The table below holds surface energy and band gap for 11 films with (110) faces that contain selenium. All values were calculated with PBEsol using Quantum ESPRESSO.

| crystal | crystal structure | film | surface energy (J/m²) | band gap (eV) |
|---|---|---|---|---|
| CaSe(110) | rock salt | 4.2 Å | 0.73 | 2.6 |
| Na2Se(110) | antifluorite | 19.4 Å | 0.37 | 1.9 |
| In2Se3(110) | Imm2 | 7.7 Å | 0.38 | 1.4 |
| AlCuSe2(110) | I-42d | 7.9 Å | 0.46 | 1.3 |
| CdSe(110) | zinc blende | 12.9 Å | 0.34 | 1.1 |
| PbSe(110) | rock salt | 8.6 Å | 0.37 | 1.0 |
| Na2Se3(110) | Cmc2_1 | 11.6 Å | 0.22 | 0.9 |
| ZnSe2(110) | Pa-3 | 8.8 Å | 0.42 | 0.9 |
| SnSe(110) | rock salt | 8.4 Å | 0.32 | 0.6 |
| LiAsSe2(110) | C2/m | 16.2 Å | 0.18 | 0.3 |
| VSbSe4(110) | Imma | 7.7 Å | 0.21 | 0.0 |

Crystals with a higher surface energy mostly have a larger band gap as well. Exception: ZnSe2(110) has the higher surface energy (0.42 J/m² vs 0.37 J/m² for Na2Se(110)), but its band gap is smaller (0.9 eV vs 1.9 eV). CaSe(110) has the highest surface energy in the table, 0.73 J/m². LiAsSe2(110) has the lowest, 0.18 J/m².